For 9 crystals of space group P-31m, the table shows elastic constant C33, volume per atom, density and transverse speed of sound. These are results of PET-OMat-S calculations run in UPET.

```
crystal	C33 (GPa)	volume per atom (Å³)	density (g/cm³)	transverse speed of sound (km/s)
CaIr2O6	86.3	13.321	7.21	2.415
La2MoO6	172.7	14.882	5.82	2.669
CaRh2O6	84.1	12.990	4.86	2.942
Zr10Ge7	191.9	19.666	7.06	3.059
CaCo2O6	126.7	11.523	4.07	3.182
Nb6CN2	359.6	13.963	7.89	3.498
In2MoO6	233.6	12.218	6.37	3.655
CaAs2O6	143.8	11.992	4.40	3.719
Al2MoO6	386.3	9.547	4.75	5.786
```

On the whole, the transverse speed of sound is lower where the volume per atom is larger. Not every pair follows the tendency. Zr10Ge7 has a larger volume per atom than CaIr2O6 (19.666 Å³ and 13.321 Å³), but its transverse speed of sound is higher (3.059 km/s and 2.415 km/s). The transverse speed of sound decreases step by step in CaCo2O6 3.182 km/s, CaRh2O6 2.942 km/s, CaIr2O6 2.415 km/s, a series in which one element descends one group.